This entry collects change in volume per atom and distance to the site's neighbours of 11 zirconium-doped crystals that contain germanium, each obtained with PBEsol in the unnamed code.

\begin{tabular}{lrrrr}
\hline
crystal & crystal structure & defect & change in volume (\%) & mean distance to neighbours (Å) \\
\hline
YGe3 & Cmcm & Zr-doped, cell of 32 atoms & -1.6 & 2.93 \\
LaIr3Ge2 & P6/mmm & Zr-doped, cell of 36 atoms & -0.8 & 3.37 \\
Sc5Ge3 & P6\_3/mcm & Zr-doped, cell of 32 atoms & 0.0 & 2.85 \\
Hf4Co7Ge6 & Im-3m & Zr-doped, cell of 34 atoms & 0.2 & 2.77 \\
Hf5Ge3 & P6\_3/mcm & Zr-doped, cell of 32 atoms & 0.2 & 3.20 \\
Hf2Ge & I4/mcm & Zr-doped, cell of 24 atoms & 0.2 & 3.19 \\
Sc2Au2GeSn & P-4m2 & Zr-doped, cell of 24 atoms & 0.2 & 2.71 \\
Ti2SiGe & P2\_1/m & Zr-doped, cell of 32 atoms & 1.3 & 2.68 \\
Ti4Si3Ge & Fmmm & Zr-doped, cell of 32 atoms & 1.5 & 2.82 \\
W3Si5Ge & Fmm2 & Zr-doped, cell of 27 atoms & 2.0 & 2.68 \\
Hf2V2SiGe & P4mm & Zr-doped, cell of 24 atoms & 2.5 & 2.67 \\
\hline
\end{tabular}

A larger change in volume per atom generally goes with a smaller distance to the site's neighbours across these crystals. Zr-doped Hf5Ge3 and Zr-doped Sc5Ge3 go against this tendency: Zr-doped Hf5Ge3 has the larger change in volume per atom (0.2 % against 0.0 %), yet its distance to the site's neighbours is larger (3.20 Å against 2.85 Å). Another counterexample comes from Zr-doped Ti4Si3Ge, whose change in volume per atom (1.5 %) is larger than that of Zr-doped Sc2Au2GeSn (0.2 %). Its distance to the site's neighbours, however, is larger, at 2.82 Å versus 2.71 Å for Zr-doped Sc2Au2GeSn. For the 4 crystals that contain silicon, the mean distance to the site's neighbours comes to 2.71 Å, while the other crystals give 3.00 Å. The distance to the site's neighbours of Zr-doped LaIr3Ge2, 3.37 Å, is the largest distance to the site's neighbours listed, while that of Zr-doped Hf2V2SiGe, 2.67 Å, is the smallest distance to the site's neighbours.